The formation energy, mean nearest-neighbour distance, density and band gap of 10 crystals that contain selenium were determined by r2SCAN+D3(BJ) calculations in the unnamed plane-wave code and are presented below.

```
crystal             formation energy (eV/atom)  mean nearest-neighbour distance (Å)  density (g/cm³)  band gap (eV)
PH2SeC8F3 (P-1)                        -0.3037                                1.347            2.315            1.5
Cu2Bi2SeSO2 (P4mm)                     -0.7845                                2.348            8.722            0.8
ZrTiSe2S2 (P2_1/m)                     -1.5674                                2.500            4.471            0.3
TiSn3SeS7 (Cm)                         -0.7661                                2.501            4.313            0.7
NbWMo2Se8 (Pmm2)                       -0.7681                                2.535            7.324            0.0
Ta2PdSe5 (Cmcm)                        -0.7872                                2.546            7.826            0.0
Mo5Te2Se8 (Cm)                         -0.6514                                2.547            7.012            1.0
Zr3Se2S4 (C2/m)                        -1.7786                                2.581            4.354            0.9
Zr4Se3S5 (P1)                          -1.7006                                2.581            4.918            0.8
Bi3SbSe4S2 (Pm)                        -0.4262                                2.808            6.788            0.5
```

Within this table, no clear relation between the mean nearest-neighbour distance and the formation energy is apparent.